We calculated the density, formation energy and volume per atom of 14 crystals of space group P-3m1 with SevenNet-0, using SevenNet, and collect the results in the table below. Unlike the other columns, the mean atomic mass does not result from the calculations and is obtained from the formula alone.

| crystal | mean atomic mass (u) | density (g/cm³) | formation energy (eV/atom) | volume per atom (Å³) |
|---|---|---|---|---|
| AlIr3 | 150.91 | 17.42 | −0.3045 | 14.4 |
| Nb2W | 123.22 | 11.69 | −0.1133 | 17.5 |
| BaGa3Sn2 | 97.32 | 6.01 | −0.3065 | 26.9 |
| ZnNiTe2 | 94.82 | 7.59 | −0.1877 | 20.8 |
| Hf2SeN2 | 92.79 | 10.21 | −1.7131 | 15.1 |
| Ba2TiNbSe6 | 88.93 | 5.52 | −1.4238 | 26.8 |
| Ti4W2CN | 73.15 | 9.12 | −0.7205 | 13.3 |
| Ba2CaPb3O9 | 72.02 | 7.42 | −1.6504 | 16.1 |
| LaLu2YO6 | 67.38 | 7.19 | −3.5886 | 15.6 |
| Mg2SnSe3 | 67.37 | 4.78 | −0.9230 | 23.4 |
| ZrHfMo4N6 | 61.46 | 9.49 | −0.7568 | 10.8 |
| Sr2ZrSnS6 | 57.75 | 3.77 | −1.2957 | 25.4 |
| Sc9In2SnB3 | 52.36 | 4.22 | −0.5188 | 20.6 |
| Al2Cu | 39.17 | 4.45 | −0.1065 | 14.6 |

- Within this set, the mean atomic mass and the formation energy show no clear relation to each other.
- The mean atomic mass of LaLu2YO6 (67.38 u) is close to that of Mg2SnSe3 (67.37 u), while the formation energy of LaLu2YO6 (−3.5886 eV/atom) departs clearly from that of Mg2SnSe3 (−0.9230 eV/atom).
- The formation energy ranges from −3.5886 eV/atom for LaLu2YO6 to −0.1065 eV/atom for Al2Cu.